The change in volume per atom and distance to the site's neighbours of 7 point defects in crystals that contain cadmium were calculated with PBEsol in the unnamed plane-wave code and are tabulated below.

| crystal | crystal structure | defect | change in volume (%) | mean distance to neighbours (Å) |
|---|---|---|---|---|
| AlCd2AgTe4 | Pmm2 | I-doped, cell of 32 atoms | 1.37 | 3.05 |
| ZnCd5Te5S | P3m1 | In-doped, cell of 36 atoms | 0.86 | 2.79 |
| Mn3Cd2Te5 | R3m | Sb-doped, cell of 30 atoms | -0.97 | 2.68 |
| CdSe | wurtzite | Fe-doped, cell of 36 atoms | -1.23 | 2.43 |
| Zn2CdTe3 | P6_3mc | In-doped, cell of 36 atoms | 2.20 | 2.89 |
| Cd6SeS5 | P3m1 | As-doped, cell of 48 atoms | -0.16 | 2.57 |
| Cd4SeS3 | P3m1 | 25% P | -0.90 | 2.49 |

Crystals with a larger distance to the site's neighbours generally have a larger change in volume per atom. I-doped AlCd2AgTe4 departs from this: its distance to the site's neighbours is larger than that of In-doped Zn2CdTe3 (3.05 Å against 2.89 Å), yet its change in volume per atom is smaller (1.37 % against 2.20 %). The distance to the site's neighbours ranges from 2.43 Å for Fe-doped CdSe to 3.05 Å for I-doped AlCd2AgTe4.